Crystals of space group P2 and their band gaps

We look at the band gaps of 13 crystals of space group P2. The numbers are calculated, not measured. The method is SCAN, and the program is VASP. The crystal structures were relaxed beforehand with PBEsol. Unlike the other columns, the mean atomic mass is not computed. It is taken from the formula.

| crystal | band gap (eV) | mean atomic mass (u) |
|---|---|---|
| HfTaNbSi6 | 0.0 | 69 |
| TaNbAl4 | 0.0 | 64 |
| TaNbSi4 | 0.0 | 64 |
| HfTaVSi6 | 0.0 | 64 |
| TaNbGe4 | 0.0 | 94 |
| HfTiTaSi6 | 0.0 | 64 |
| Hf2TiVO8 | 0.4 | 49 |
| SiGeSnS6 | 1.4 | 46 |
| HfGe3O8 | 3.2 | 44 |
| ZrHfTi2O8 | 3.3 | 41 |
| SiGeSnO6 | 3.4 | 35 |
| TiSiO4 | 4.5 | 23 |
| HfSiGeO6 | 5.0 | 42 |

The mean band gap is 3.3 eV for the 6 crystals that contain oxygen. It is 0.2 eV for the others. Crystals with a larger band gap mostly have a lower mean atomic mass. This is a tendency, not a strict rule. One exception is HfSiGeO6 against SiGeSnO6. HfSiGeO6 has the larger band gap (5.0 eV against 3.4 eV). Yet its mean atomic mass is higher: 42 u against 35 u.